### Calculated density of states near the Fermi level and lattice parameter a of crystals with the fluorite structure

The density of states near the Fermi level and lattice parameter a of 9 crystals with the fluorite structure were obtained from r2SCAN calculations run in VASP, and the results are tabulated here.

```
crystal  DOS within 0.2 eV of the Fermi level (states/eV per atom)  a (Å)
MoSi2                                                          0.8   5.83
PtSi2                                                          0.3   5.77
PdSi2                                                          0.3   5.77
AuSn2                                                          0.5   6.72
NiSi2                                                          0.3   5.38
ThSi2                                                          0.7   6.81
ZrSi2                                                          0.9   6.29
SiPb2                                                          0.4   7.07
MgH2                                                           0.1   4.71
```

The calculated density of states near the Fermi level was highest for ZrSi2 (0.9 states/eV per atom) and lowest for MgH2 (0.1 states/eV per atom). Where the lattice parameter a was larger, the density of states near the Fermi level was usually higher too.

The tendency did not hold for SiPb2 and MoSi2. SiPb2 had a lattice parameter a of 7.07 Å and a density of states near the Fermi level of 0.4 states/eV per atom, while MoSi2 had 5.83 Å and 0.8 states/eV per atom, so the larger lattice parameter a came with the lower density of states near the Fermi level. Similar lattice parameters a did not mean similar densities of states near the Fermi level. MoSi2 and PdSi2 had lattice parameters a of 5.83 Å and 5.77 Å but densities of states near the Fermi level of 0.8 states/eV per atom and 0.3 states/eV per atom.